For 9 crystals of space group I-4m2, the density, band gap and volume per atom were calculated with r2SCAN using VASP 6.6.1. The results are tabulated below. The mean atomic mass in the table was not calculated in these runs. It follows from the formula.

```
crystal    density (g/cm³)  mean atomic mass (u)  band gap (eV)  volume per atom (Å³)
HfCoNiSi2              8.9                    70           0.00                  13.2
ZrCoRuSi2              7.1                    61           0.00                  14.5
In2BBi2P               6.8                   115           0.00                  28.0
TaAlO4                 6.6                    45           2.73                  11.4
SnSbO4                 5.8                    51           0.00                  14.4
Cd2HgS3                5.6                    87           0.88                  25.7
GaInSbAs               5.5                    95           0.00                  28.7
Zr2Ge2SnC              5.4                    76           0.00                  23.7
ZrHfS4                 4.6                    66           0.75                  23.7
```

In most cases, a crystal with a larger volume per atom also showed a higher mean atomic mass. ZrCoRuSi2 and HfCoNiSi2 were one exception. Although ZrCoRuSi2 had the larger volume per atom (14.5 Å³, against 13.2 Å³ for HfCoNiSi2), its mean atomic mass of 61 u was lower than the 70 u of HfCoNiSi2. GaInSbAs came out with the largest volume per atom (28.7 Å³), while TaAlO4 had the smallest volume per atom (11.4 Å³).